The table below lists the band gaps of 8 crystals that contain rubidium, calculated with G0W0@PBE in VASP 6.6.1. The geometries come from an earlier relaxation with r2SCAN. The mean atomic mass is not a calculated result but follows directly from the chemical formula.

\begin{tabular}{lrrr}
\hline
crystal & structure & mean atomic mass (u) & band gap (eV) \\
\hline
RbCl & rock salt & 60.5 & 7.8 \\
RbMgF3 & cubic perovskite & 33.4 & 11.3 \\
RbI & rock salt & 106.2 & 6.1 \\
RbAuSe & Cmcm & 120.5 & 3.0 \\
RbReO4 & I4\_1/a & 55.9 & 7.2 \\
Rb2SnCl6 & Fm-3m & 55.8 & 5.1 \\
RbBr & rock salt & 82.7 & 6.9 \\
RbGeI3 & R3m & 107.8 & 1.5 \\
\hline
\end{tabular}

A larger band gap tends to go with a lower mean atomic mass, although the relation is not strict. Against this tendency, the mean atomic mass of RbCl is higher than that of Rb2SnCl6, 60.5 u as opposed to 55.8 u, even though RbCl has the larger band gap of the two (7.8 eV as opposed to 5.1 eV). In the series RbCl 7.8 eV, RbBr 6.9 eV, RbI 6.1 eV, where one element is replaced by the next one down in the same group, the band gap falls at each step.